What this table holds is the gap between filled and empty levels and maximum shift of a host atom of 11 point defects in crystals that contain tin. None of it is measured: every value comes from r2SCAN calculations run in VASP 6.6.1.

| crystal | crystal structure | defect | gap between filled and empty levels (eV) | max. shift of a host atom (Å) |
|---|---|---|---|---|
| MgSnN2 | R3m | N vacancy (next to 1 Mg and 3 Sn), cell of 27 atoms | 0.000 | 0.121 |
| Sn4Se3S5 | R3m | Se-on-S antisite (site 3 of 3), cell of 24 atoms | 0.946 | 0.013 |
| Si11Sn | Cm | Si vacancy (site 10 of 11), cell of 23 atoms | 0.000 | 1.713 |
| ZrHf2SnO8 | I-42m | Zr-on-Hf antisite, cell of 24 atoms | 4.408 | 0.022 |
| BeSnAs2 | I-42d | As-on-Sn antisite, cell of 32 atoms | 0.000 | 0.052 |
| SnTe | rock salt | Te-on-Sn antisite, cell of 32 atoms | 0.000 | 0.080 |
| Si3Sn | P-4m2 | Si vacancy (next to 2 Si and 2 Sn), cell of 31 atoms | 0.133 | 1.983 |
| Mg2SnS3 | Immm | Sn vacancy, cell of 29 atoms | 0.238 | 0.183 |
| SiGe2SnO8 | Cmmm | Sn-on-Ge antisite, cell of 24 atoms | 2.895 | 0.129 |
| GeSnTeSe | R3m | Te-on-Se antisite, cell of 28 atoms | 0.556 | 0.129 |
| Si2SnN4 | Cc | Sn vacancy, cell of 27 atoms | 0.717 | 0.318 |

The Si vacancy in Si3Sn comes out with the largest maximum shift of a host atom in the table, 1.983 Å, while the Se-on-S antisite in Sn4Se3S5 has the smallest, 0.013 Å. Sorting by maximum shift of a host atom leaves the gaps between filled and empty levels scattered, so for this set there is no clear link between them. Averaged over the 4 crystals that contain silicon, the maximum shift of a host atom is 1.036 Å. For the remaining ones it is 0.086 Å.